Results for crystals of space group P-43m: density, longitudinal speed of sound and Debye temperature

For 14 crystals of space group P-43m, the density, longitudinal speed of sound and Debye temperature were calculated with LDA using CP2K 2026.2. The results are tabulated below. The densities from LDA were likely slightly too high, since this method usually gives volumes slightly smaller than measured.

\begin{tabular}{lrrr}
\hline
crystal & density (g/cm³) & longitudinal speed of sound (km/s) & elastic Debye temperature (K) \\
\hline
GaAl3As4 & 4.193 & 5.6 & 378.54 \\
ScAl3N4 & 3.411 & 9.4 & 739.36 \\
Ge7Sn & 5.614 & 4.8 & 336.36 \\
Hg4TeS3 & 7.919 & 3.1 & 149.77 \\
In4SbP3 & 5.187 & 4.4 & 260.82 \\
Sc3AlN4 & 3.507 & 8.2 & 545.18 \\
GaIn3P4 & 4.749 & 5.1 & 327.53 \\
Ga4Sb3P & 5.475 & 4.5 & 292.73 \\
Si3Ge4Sn & 4.639 & 5.7 & 399.04 \\
SiC7 & 3.498 & 15.6 & 1773.06 \\
Al3GaSb4 & 4.688 & 4.6 & 287.42 \\
Al4PN3 & 3.058 & 9.5 & 778.78 \\
Hg3PbSe4 & 7.726 & 2.7 & 83.72 \\
Zn4SeS3 & 4.660 & 5.3 & 342.81 \\
\hline
\end{tabular}

Crystals with a higher density mostly had a lower longitudinal speed of sound. One case ran the other way: Ge7Sn, with the higher density (5.614 g/cm³ against 5.187 g/cm³ for In4SbP3), had a longitudinal speed of sound of 4.8 km/s, higher than the 4.4 km/s of In4SbP3. Of the crystals in the table, Hg4TeS3 had the highest density (7.919 g/cm³) and Al4PN3 the lowest density (3.058 g/cm³). The mean density was 3.325 g/cm³ among the 3 crystals that contain nitrogen and 5.304 g/cm³ among the rest. Sc3AlN4 and SiC7 had nearly the same density (3.507 g/cm³ and 3.498 g/cm³) but clearly different values of longitudinal speed of sound (8.2 km/s and 15.6 km/s).